**Ionisation energy and minimum direct gap in a set of sheets that contain arsenic**

The table below lists the ionisation energy and minimum direct gap of 6 sheets that contain arsenic, as calculated with PBE+D3(BJ) in CP2K 2026.2.

| crystal | form | ionisation energy (eV) | minimum direct gap (eV) |
|---|---|---|---|
| SnAsSe | single layer | 5.8 | 1.77 |
| GeAsSe | single layer | 5.6 | 1.91 |
| As2O3 | single layer | 6.0 | 4.29 |
| AsI3 | 2 layers | 6.1 | 2.11 |
| Cd2AsI | single layer | 4.2 | 0.37 |
| PbAsSe | single layer | 5.7 | 0.94 |

The minimum direct gap is largest for As2O3, with 4.29 eV, and smallest for Cd2AsI, with 0.37 eV. A larger minimum direct gap is usually accompanied by a higher ionisation energy in this table. An exception is GeAsSe compared with SnAsSe. Its minimum direct gap is larger: 1.91 eV versus 1.77 eV. Its ionisation energy is lower: 5.6 eV versus 5.8 eV.